### Calculated defect formation energy and gap between filled and empty levels for oxygen vacancies

The values in the following table, the defect formation energy and gap between filled and empty levels of 10 oxygen vacancies, were obtained from PBEsol calculations in GPAW 26.7.0.

```
crystal    crystal structure                                                    defect  defect formation energy (eV)  gap between filled and empty levels (eV)
MgO                 wurtzite                               O vacancy, cell of 35 atoms                         0.824                                     2.095
Ti3GeO8                   Cm                 O vacancy (site 4 of 8), cell of 35 atoms                         4.183                                     1.407
GeSnO4                  Pnc2       O vacancy (next to 2 Ge and 1 Sn), cell of 23 atoms                         4.144                                     1.313
YScTa2O8                  P2  O vacancy (next to 1 Sc, 1 Ta and 1 Y), cell of 23 atoms                         6.824                                     0.748
ZrTiPb2O6               Pmm2                O vacancy (next to 1 Zr), cell of 29 atoms                         4.952                                     0.531
ZrTi3O8                   Pm                 O vacancy (site 5 of 8), cell of 23 atoms                         5.737                                     0.492
Al4Bi2O9                Pbam                 O vacancy (site 1 of 4), cell of 29 atoms                         4.743                                     0.437
WO3                   P4/nmm                 O vacancy (next to 1 W), cell of 31 atoms                         3.927                                     0.000
SrTiO3                I4/mcm                 O vacancy (6-fold site), cell of 39 atoms                         5.301                                     0.000
WMoO6                   P4mm        O vacancy (next to 1 Mo and 1 W), cell of 31 atoms                         2.764                                     0.000
```

Knowing the gap between filled and empty levels of one of these crystals tells us little about its defect formation energy. Each defect is neutral, and its energy assumes that atoms are exchanged with the pure elements.